The volume per atom and transverse speed of sound given here for 13 crystals that contain magnesium are calculated values (MACE-MPA-0, MACE 0.3.16).

| crystal | structure | volume per atom (Å³) | transverse speed of sound (km/s) |
|---|---|---|---|
| MgZnAl2Ga2O8 | Imm2 | 10.3 | 4.2 |
| Mg2SiGeO6 | C2/m | 8.9 | 4.1 |
| Mg2SiSnN4 | Pc | 12.6 | 4.1 |
| Mg4SnO5 | R-3m | 10.9 | 3.5 |
| MgTi2CdO6 | R3 | 11.3 | 3.4 |
| MgGe2B2 | Pnnm | 14.8 | 3.1 |
| MgAl | WC type | 19.7 | 3.0 |
| MgZnBi4O12 | Pm | 14.1 | 2.5 |
| MgCdO2 | P-4m2 | 14.5 | 2.5 |
| Mg2InCuSe4 | P1 | 26.2 | 1.9 |
| Mg2Pb2Te3Se | Pmmm | 30.1 | 1.9 |
| Li2MgHg | P4/mmm | 18.7 | 1.6 |
| Li4MgHg3 | Im-3m | 18.3 | 1.5 |

Among the listed crystals, the transverse speed of sound is highest for MgZnAl2Ga2O8 (4.2 km/s) and lowest for Li4MgHg3 (1.5 km/s). Crystals with a higher transverse speed of sound tend to have a smaller volume per atom, although not without exception. Compared with Li4MgHg3, Mg2InCuSe4 has a higher transverse speed of sound (1.9 km/s against 1.5 km/s) and nevertheless a larger volume per atom (26.2 Å³ against 18.3 Å³). Grouping the table by whether the crystals contain oxygen gives a mean transverse speed of sound of 3.4 km/s for those 6 crystals and 2.4 km/s for the others.